Effective hole mass, mean nearest-neighbour distance and effective electron mass of crystals that contain iodine

Here are the effective hole mass, mean nearest-neighbour distance and effective electron mass of 7 crystals that contain iodine, as obtained from rev-vdW-DF2 calculations with VASP 6.6.1. Not all of these crystals are necessarily possible to make, and calculations like these cannot decide that. Some exist only on paper.

<table>
<tr><th>crystal</th><th>structure</th><th>hole mass (mₑ)</th><th>mean nearest-neighbour distance (Å)</th><th>electron mass (mₑ)</th></tr>
<tr><td>SnPbI6</td><td>R3</td><td>0.930</td><td>2.96</td><td>0.87</td></tr>
<tr><td>Sc2BiIO4</td><td>P4/mmm</td><td>0.886</td><td>2.22</td><td>0.87</td></tr>
<tr><td>SnPbI2F2</td><td>P4mm</td><td>0.876</td><td>2.80</td><td>0.37</td></tr>
<tr><td>SeI2</td><td>rutile</td><td>0.862</td><td>2.83</td><td>0.42</td></tr>
<tr><td>MgZnI4</td><td>P2/m</td><td>0.695</td><td>2.88</td><td>0.51</td></tr>
<tr><td>SrPbAsI</td><td>R3m</td><td>0.634</td><td>3.08</td><td>0.37</td></tr>
<tr><td>Ag2PbPI</td><td>P3m1</td><td>0.333</td><td>2.68</td><td>0.15</td></tr>
</table>

The effective hole mass does not follow the mean nearest-neighbour distance in any clear way across these crystals. The mean nearest-neighbour distance ranges from 2.22 Å for Sc2BiIO4 up to 3.08 Å for SrPbAsI.